### Log entry: mean nearest-neighbour distance and effective hole mass of crystals of two elements

I calculated the mean nearest-neighbour distance and effective hole mass of 6 crystals of two elements with SCAN in GPAW, and the table below lists the results. The mean atomic mass is fixed by the formula, so it is not part of the calculated results.

```
crystal    structure  mean nearest-neighbour distance (Å)  mean atomic mass (u)  hole mass (mₑ)
CdTe     zinc blende                                 2.82                 120.0            0.18
PbS        rock salt                                 2.98                 119.6            0.14
KCl        rock salt                                 3.12                  37.3            1.68
SrS        rock salt                                 3.02                  59.8            0.57
Tl2Te5          I4/m                                 2.90                 149.5            0.27
GeO2        P4_12_12                                 1.76                  34.9            2.60
```

Sorting by the mean nearest-neighbour distance does not bring the mean atomic mass into any recognisable order.